**Crystals that contain antimony and their calculated density, mean nearest-neighbour distance and formation energy**

Calculations with r2SCAN+rVV10 in VASP 6.6.1 give the density, mean nearest-neighbour distance and formation energy for the 10 crystals that contain antimony in the table below. The mean atomic mass is fixed by the composition, so it is given here without any calculation.

| crystal | density (g/cm³) | mean atomic mass (u) | mean nearest-neighbour distance (Å) | formation energy (eV/atom) |
|---|---|---|---|---|
| InSb (P4/mmm) | 6.920 | 118 | 3.0352 | 0.026 |
| GeSb2Te4 (I-4m2) | 6.261 | 118 | 2.9905 | 0.005 |
| GeSb2Te4 (R3m) | 6.273 | 118 | 2.9698 | -0.098 |
| InGeSbTe4 (R3m) | 6.390 | 117 | 2.9478 | -0.190 |
| MgHfSb2 (R-3m) | 7.340 | 112 | 2.9242 | -0.441 |
| GeBiSb3S7 (P3m1) | 5.053 | 73 | 2.7002 | -0.322 |
| Al4In2Sb3N3 (P3m1) | 5.525 | 62 | 2.2830 | -0.355 |
| BSbN2 (R3m) | 6.334 | 40 | 1.7273 | 0.247 |
| Ga3B3SbN5 (P3m1) | 5.658 | 36 | 1.7441 | -0.464 |
| Li2VSbO6 (R-3) | 4.859 | 28 | 1.8953 | -2.184 |

The mean nearest-neighbour distance is largest for InSb, at 3.0352 Å, and smallest for BSbN2, at 1.7273 Å. If we compare two crystals, the one with the higher mean atomic mass will in most cases also have the larger mean nearest-neighbour distance. BSbN2 and Li2VSbO6 go against the tendency. Although the mean atomic mass of BSbN2 is higher (40 u versus 28 u), its mean nearest-neighbour distance is smaller than that of Li2VSbO6 (1.7273 Å versus 1.8953 Å).

It should be remembered that not all of these crystals are known to be makeable. Calculations of this kind cannot settle that, and some exist only on paper.